### Calculated volume per atom and density of crystals of space group P2/m

For 13 crystals of space group P2/m I calculated the volume per atom and density with PBE, running the calculations in CP2K. The table lists the results. The column with the mean atomic mass comes from the formulas, not from the calculations. I should point out that these calculations say nothing about whether every crystal listed can actually be made. Some are known only on paper.

```
crystal    volume per atom (Å³)  mean atomic mass (u)  density (g/cm³)
HfSi3O8                     9.1                 32.56             5.91
HfTi2N3                    10.4                 52.71             8.45
LiCrF4                     11.4                 22.49             3.28
WMoSO9                     13.4                 37.99             4.71
CrMoC2S2                   13.5                 39.35             4.84
Al5Co                      14.6                 32.31             3.69
FeSeS                      15.5                 55.63             5.98
NbW2Mo                     16.5                139.13            14.03
Al2InNi                    17.0                 56.87             5.55
NiCuSe2S2                  17.7                 57.38             5.39
TiNb3                      17.9                 81.65             7.59
HfNb3                      19.1                114.30             9.94
ZrNb3                      19.2                 92.49             8.01
```

Crystals with a larger volume per atom mostly have a higher mean atomic mass as well. Al5Co has a larger volume per atom than HfTi2N3 (14.6 Å³ against 10.4 Å³), yet its mean atomic mass is lower (32.31 u against 52.71 u). Replacing one element by the next one down its group does not shift the volume per atom consistently in one direction: TiNb3 17.9 Å³, ZrNb3 19.2 Å³, HfNb3 19.1 Å³.